# Poisson's ratio, formation energy and shear modulus of crystals that contain copper

Here we look at 14 crystals that contain copper. For each one, the Poisson's ratio, formation energy and shear modulus were computed with PET-MAD-S 1.6, using UPET 0.3.1, and the results are collected in the table.

\begin{tabular}{lrrrr}
\hline
crystal & structure & Poisson's ratio & formation energy (eV/atom) & shear modulus (GPa) \\
\hline
Ba2Cu2CS & P-6m2 & 0.3951 & -0.287 & 13 \\
HfZnCu2Se4 & I-42m & 0.3954 & -0.739 & 15 \\
CuAgHgSnSe4 & I-4 & 0.3594 & -0.313 & 16 \\
TiZnCu2Se2S2 & Fmm2 & 0.3777 & -0.825 & 20 \\
InCuSeS & P-4 & 0.3430 & -0.602 & 22 \\
CdCu2SnSe2S2 & P1 & 0.3387 & -0.487 & 22 \\
Cu2AgSn & Pm & 0.3666 & 0.085 & 29 \\
Ba4Cu4SbAsP2 & Imm2 & 0.2525 & -0.874 & 32 \\
MgCuAg & Imma & 0.2995 & -0.077 & 39 \\
Sc4Zn2CuIr & R-3m & 0.2834 & -0.584 & 46 \\
Cu3Au & Cu3Au type & 0.3343 & -0.032 & 49 \\
TaAl6Cu & P4/mmm & 0.2987 & -0.146 & 54 \\
ScAl8Cu4 & I4/mmm & 0.2710 & -0.303 & 56 \\
TiCu4Ag & F-43m & 0.2903 & -0.062 & 65 \\
\hline
\end{tabular}

The highest shear modulus belongs to TiCu4Ag (65 GPa), the lowest to Ba2Cu2CS (13 GPa). A crystal with a higher shear modulus will, more often than not, have a lower Poisson's ratio.

TaAl6Cu and Ba4Cu4SbAsP2 run against this tendency. TaAl6Cu has the higher shear modulus of the two (54 GPa and 32 GPa), while its Poisson's ratio is higher (0.2987 and 0.2525). The 5 crystals that contain selenium have a mean shear modulus of 19 GPa. For the others the mean is 43 GPa.